This table collects the distance to the site's neighbours, density of states near the Fermi level and change in volume per atom of 8 point defects in crystals that contain germanium. The values come from r2SCAN+D3(BJ) calculations carried out in the unnamed code.

```
crystal    crystal structure                                                               defect  mean distance to neighbours (Å)  DOS within 0.4 eV of the Fermi level (states/eV per atom)  change in volume (%)
Sc5Ge3              P6_3/mcm                                           Al-doped, cell of 32 atoms                           2.9853                                                        0.6                 0.749
Mo3Ge                  Pm-3n                                                              16.7% W                           2.8561                                                        0.5                 0.318
BaMgAgGe2              I-4m2                                           In-doped, cell of 45 atoms                           2.8103                                                        0.3                 1.085
TiSiGe                  Fdd2                                                             8.33% Zr                           2.7726                                                        0.3                 1.498
Ti2SiGe                 Pmmm  Ga-doped, −1.2% biaxial strain in the (100) plane, cell of 32 atoms                           2.7576                                                        0.6                 0.216
GeSeS                  P-3m1                                                             7.14% In                           2.6730                                                        0.2                 1.159
Si2GeC                Pmn2_1                                                              12.5% B                           2.0293                                                        0.1                 1.654
Si4GeC3                P-43m                                            P-doped, cell of 64 atoms                           1.9619                                                        0.1                -0.269
```

- The distance to the site's neighbours and the density of states near the Fermi level broadly increase together across the table.
- In-doped BaMgAgGe2 and Ga-doped Ti2SiGe depart from this. In-doped BaMgAgGe2 has the larger distance to the site's neighbours (2.8103 Å against 2.7576 Å), yet its density of states near the Fermi level is lower (0.3 states/eV per atom against 0.6 states/eV per atom).
- Al-doped Sc5Ge3 shows the largest distance to the site's neighbours of the set, 2.9853 Å, and P-doped Si4GeC3 the smallest, 1.9619 Å.